**Crystals that contain iron: density and volume per atom**

Listed below are 20 crystals that contain iron. Their density and volume per atom were calculated in the chgnet package with CHGNet 0.3.0.

| crystal | structure | density (g/cm³) | volume per atom (Å³) |
|---|---|---|---|
| FeRuSb2O6 | R3 | 6.0 | 13.7 |
| Fe2OF3 | Amm2 | 4.2 | 12.3 |
| FeCo | CsCl type | 8.4 | 11.4 |
| Sr3FeIrO6 | R-3c | 6.5 | 14.0 |
| FeNi3 | R-3m | 8.9 | 10.8 |
| MnFe6 | C2/m | 8.9 | 10.4 |
| SrCaFe2O6 | P4/mmm | 4.8 | 11.7 |
| Zn13Fe | C2/m | 7.3 | 14.6 |
| MnFe6Co | Pmm2 | 8.9 | 10.4 |
| FeIr3 | Cu3Au type | 19.1 | 13.7 |
| BaFeCoAs2 | I-4m2 | 6.7 | 20.0 |
| FeCoPt | P3m1 | 13.3 | 12.9 |
| FeCuPt2 | Pmmm | 15.1 | 14.0 |
| MnFeCoNi | P4mm | 8.0 | 11.8 |
| FeHS2 | Cmcm | 3.6 | 13.9 |
| FeSi | NiAs type | 6.1 | 11.4 |
| FePt | R-3m | 15.1 | 13.8 |
| FeCoNiCu | Pmm2 | 8.7 | 11.3 |
| MnFe | CsCl type | 8.4 | 10.9 |
| LuCrFeO4 | R3m | 6.5 | 12.7 |

Density is highest for FeIr3 (19.1 g/cm³) and lowest for FeHS2 (3.6 g/cm³). In this table, volume per atom does not follow density in any clear way.

Mean atomic mass over volume per atom gives the density. In units of u and Å³, the factor 1.6605 converts the ratio to g/cm³. Averaged over the 3 crystals that contain platinum, density is 14.5 g/cm³. The remaining crystals average 7.7 g/cm³.